Listed below are 17 crystals of space group P3m1 together with their transverse speed of sound and bulk modulus. All values were calculated with Stillinger-Weber using LAMMPS 22 Jul 2025.

| crystal | transverse speed of sound (km/s) | bulk modulus (GPa) |
|---|---|---|
| Zn2Cd4TeS5 | 2.8 | 73 |
| Zn2CdHgS4 | 2.5 | 83 |
| Zn2Cd2TeSe2S | 2.4 | 67 |
| Zn2CdHgSe2S2 | 2.4 | 69 |
| ZnCd2HgSe2S2 | 2.4 | 63 |
| Zn2HgS3 | 2.2 | 85 |
| Cd2HgSe2S | 2.1 | 55 |
| Cd6Te3Se2S | 2.1 | 48 |
| ZnCd3Te2Se2 | 2.0 | 49 |
| ZnCdTe2 | 1.9 | 48 |
| Zn2HgTe3 | 1.7 | 49 |
| Cd3Hg3Te4Se2 | 1.7 | 46 |
| Hg6TeSeS4 | 1.6 | 60 |
| Zn3Hg3Te5Se | 1.6 | 49 |
| ZnCd2Hg3Te6 | 1.6 | 44 |
| Hg2TeS | 1.4 | 51 |
| Hg2TeSe | 1.4 | 46 |

The highest bulk modulus in the table is found for Zn2HgS3 (85 GPa), the lowest for ZnCd2Hg3Te6 (44 GPa). A tendency can be seen for the transverse speed of sound to be higher in crystals whose bulk modulus is higher. This does not hold for every pair. Hg6TeSeS4 has a higher bulk modulus than Cd6Te3Se2S (60 GPa against 48 GPa), but a lower transverse speed of sound (1.6 km/s against 2.1 km/s).